## Surface energy, work function and density of states near the Fermi level across films with (010) faces

Ran 11 films with (010) faces in GPAW with PBE. The table lists the resulting surface energy, work function and density of states near the Fermi level.

| crystal | crystal structure | film | surface energy (J/m²) | work function (eV) | DOS within 0.2 eV of the Fermi level (states/eV per atom) |
|---|---|---|---|---|---|
| Cs4NF(010) | C2/m | 6.8 Å | -0.14 | 2.0 | 1.0 |
| CaZnCd(010) | Ima2 | 16.0 Å | 0.79 | 2.9 | 0.6 |
| YVSi2(010) | Pmc2_1 | 10.8 Å | 1.37 | 3.2 | 0.9 |
| TaAl(010) | Cmmm | 14.8 Å | 2.00 | 4.1 | 0.5 |
| WSiGe(010) | Cmcm | 16.1 Å | 1.86 | 4.3 | 0.5 |
| ScNbSi4(010) | Amm2 | 5.5 Å | 1.83 | 4.4 | 0.8 |
| TiTa3(010) | Cmmm | 4.7 Å | 2.22 | 4.5 | 1.8 |
| RhSi(010) | P2_1/c | 6.9 Å | 1.63 | 4.6 | 0.3 |
| PtSi(010) | Pnma | 9.1 Å | 1.41 | 5.0 | 0.4 |
| TiVO4(010) | Cmmm | 9.9 Å | 0.37 | 5.4 | 0.3 |
| TiIrO4(010) | Cmmm | 13.1 Å | 0.86 | 6.0 | 0.5 |

No clear link between density of states near the Fermi level and surface energy in this table.